**Point defects in crystals that contain chlorine: calculated defect formation energy and maximum gap near the Fermi level**

Using LDA in Quantum ESPRESSO, we calculated the defect formation energy and maximum gap near the Fermi level of 6 point defects in crystals that contain chlorine, which the table below summarizes.

| crystal | crystal structure | defect | defect formation energy (eV) | max. gap near the Fermi level (eV) |
|---|---|---|---|---|
| Na3ClO | Pm-3m | O vacancy, cell of 34 atoms | 5.3 | 1.2 |
| CaClF | P4/nmm | Cl vacancy, +0.75% biaxial strain in the (001) plane, cell of 23 atoms | 4.9 | 4.3 |
| Cs2ICl | R-3m | Cs vacancy, cell of 27 atoms | 4.6 | 4.0 |
| Ba2PCl | R-3m | P vacancy, cell of 27 atoms | 2.9 | 0.8 |
| TiBrCl | P4/nmm | Ti vacancy, cell of 23 atoms | -0.5 | 0.3 |
| Cu2BrCl | P2_13 | Cu vacancy (next to 1 Br, 3 Cl and 1 Cu), cell of 31 atoms | -0.5 | 0.6 |

Crystals with a larger maximum gap near the Fermi level tend to have a higher defect formation energy as well. The Cl vacancy in CaClF departs from this trend. Its maximum gap near the Fermi level is larger than that of the O vacancy in Na3ClO (4.3 eV against 1.2 eV), yet its defect formation energy is lower (4.9 eV against 5.3 eV).

Defect energies are for neutral defects, with atoms exchanged with the pure elements.